Change in volume per atom and maximum gap near the Fermi level of point defects in crystals that contain sulfur, as calculated

Let's start with the table. It holds the change in volume per atom and maximum gap near the Fermi level of 9 point defects in crystals that contain sulfur, all computed with PBE+D3(BJ) in VASP.

```
crystal,crystal structure,defect,change in volume (%),max. gap near the Fermi level (eV)
WMoS4,P-6m2,"I-doped, cell of 24 atoms",2.84,0.53
MoSeS,P-3m1,"Te-doped, cell of 24 atoms",2.83,0.66
SiS2,Ibam,"Se-doped, cell of 36 atoms",0.71,2.55
PtSnS4,P2/m,"6.25% As, −2.25% biaxial strain in the (001) plane",0.70,0.37
Al4Se3S,R3m,"Ga-doped, cell of 32 atoms",-0.03,1.14
WSeS,P-6m2,8.33% V,-0.63,0.42
MoS2,P6_3/mmc,"P-doped, cell of 24 atoms",-1.10,0.45
HgS,P3_221,"N-doped, cell of 24 atoms",-1.20,0.49
SnS2,P6_3mc,"O-doped, cell of 24 atoms",-1.56,0.95
```

In this table there is no clear connection between the maximum gap near the Fermi level and the change in volume per atom. Of all the crystals here, Se-doped SiS2 has the largest maximum gap near the Fermi level, at 2.55 eV, and PtSnS4 with 6.25% As has the smallest, at 0.37 eV.